**Crystals of four elements and their volume per atom and band gap**

The table lists the volume per atom and band gap of 15 crystals of four elements, calculated with r2SCAN in the unnamed plane-wave code. The mean atomic mass in the table is not a result of the calculations. It follows directly from the chemical formula.

| crystal | volume per atom (Å³) | band gap (eV) | mean atomic mass (u) |
|---|---|---|---|
| HfTa2CrW2 (C2/m) | 17.10 | 0.000 | 160 |
| La2ZnPd2Sn (Pc) | 23.88 | 0.000 | 112 |
| InAgTeSe (P1) | 25.05 | 0.000 | 107 |
| Cd4Hg2Se5S (Cm) | 28.49 | 0.466 | 106 |
| V2MnCoBi2 (R3m) | 17.27 | 0.460 | 106 |
| Tl2CuPb2O6 (I4/mmm) | 14.93 | 0.000 | 89 |
| Al5In3Sb4As4 (Cm) | 28.75 | 0.419 | 79 |
| InCuSeS (Cc) | 22.82 | 0.246 | 72 |
| Cs2RbInF6 (Fm-3m) | 21.19 | 6.355 | 58 |
| In2B3As2P3 (R3m) | 17.50 | 0.000 | 50 |
| K2TaNbO6 (Pm) | 12.85 | 2.450 | 45 |
| WMo2TeO12 (P4) | 13.16 | 0.997 | 43 |
| GaCu2BS4 (I-42m) | 16.21 | 1.024 | 42 |
| BaSrTi2O6 (I4mm) | 12.46 | 2.253 | 42 |
| LuYAl2O6 (I-42m) | 9.92 | 4.365 | 41 |

The volume per atom is largest for Al5In3Sb4As4 and smallest for LuYAl2O6. On the whole, the volume per atom and the mean atomic mass rise together, with a larger volume per atom mostly matching a higher mean atomic mass.

A departure from this pattern appears for Al5In3Sb4As4 and HfTa2CrW2. The volume per atom is larger for Al5In3Sb4As4 (28.75 Å³) than for HfTa2CrW2 (17.10 Å³), yet the mean atomic mass is lower for Al5In3Sb4As4 (79 u) than for HfTa2CrW2 (160 u). HfTa2CrW2 and V2MnCoBi2 have nearly the same volume per atom, 17.10 Å³ and 17.27 Å³, but their mean atomic mass differs clearly, 160 u against 106 u.